### Crystals of space group I-4 compared by band gaps

For this comparison I took 11 crystals of space group I-4 and calculated their band gaps with PBEsol, using the unnamed plane-wave code. The mean atomic mass in the table follows from the formula alone, not from any calculation.

| crystal | mean atomic mass (u) | band gap (eV) |
|---|---|---|
| AlPO4 | 20.33 | 5.76 |
| BAsO4 | 24.95 | 4.60 |
| LiH2N | 5.74 | 3.26 |
| Al2CdS4 | 42.09 | 2.82 |
| LiZnPS4 | 33.08 | 2.56 |
| HgAl2Se4 | 81.49 | 1.47 |
| ZnGa2Te4 | 102.18 | 0.95 |
| Sc2CoO4 | 30.41 | 0.53 |
| In2HgTe4 | 134.38 | 0.50 |
| Cu2ZnSnS4 | 54.93 | 0.11 |
| Cu2ZnSnSe4 | 78.38 | 0.00 |

As a rule of thumb, the band gap and the mean atomic mass pull in opposite directions here: where the band gap is larger, the mean atomic mass tends to be lower. The rule does not hold for ZnGa2Te4 compared with Cu2ZnSnS4. Its band gap is larger (0.95 eV versus 0.11 eV), but its mean atomic mass is higher (102.18 u versus 54.93 u). Of all the crystals in the table, AlPO4 has the largest band gap, 5.76 eV. The smallest band gap, 0.00 eV, belongs to Cu2ZnSnSe4. Splitting the table in two, I get a mean band gap of 3.63 eV for the 3 crystals that contain oxygen and of 1.46 eV for the rest.